Films with (010) faces that contain ruthenium: surface energy, mean nearest-neighbour distance and density of states near the Fermi level

We calculated the surface energy, mean nearest-neighbour distance and density of states near the Fermi level of 6 films with (010) faces that contain ruthenium with PBE, using VASP 6.6.1, and collect the values below.

| crystal | crystal structure | film | surface energy (J/m²) | mean nearest-neighbour distance (Å) | DOS within 0.2 eV of the Fermi level (states/eV per atom) |
|---|---|---|---|---|---|
| Ru2AsP(010) | Pmc2_1 | 19.5 Å | 1.87 | 2.3045 | 0.5 |
| RhRu3(010) | Pmmn | 8.6 Å | 2.49 | 2.6048 | 1.3 |
| MnRuP2(010) | Pmc2_1 | 18.3 Å | 2.30 | 2.2604 | 0.6 |
| TaNb3Ru4(010) | Cmmm | 6.0 Å | 2.92 | 2.6203 | 1.2 |
| VRuO4(010) | Cmmm | 6.7 Å | 0.44 | 1.8448 | 0.8 |
| Zr3Ru2WSi3(010) | Amm2 | 17.8 Å | 2.46 | 2.5794 | 0.5 |

The surface energy spans from 0.44 J/m² for VRuO4(010) to 2.92 J/m² for TaNb3Ru4(010). The mean nearest-neighbour distance and the surface energy tend to move together. Where the mean nearest-neighbour distance is larger, the surface energy is mostly higher too. An exception appears between Ru2AsP(010) (mean nearest-neighbour distance 2.3045 Å, surface energy 1.87 J/m²) and MnRuP2(010) (mean nearest-neighbour distance 2.2604 Å, surface energy 2.30 J/m²). The mean nearest-neighbour distance is larger for Ru2AsP(010), but its surface energy is lower.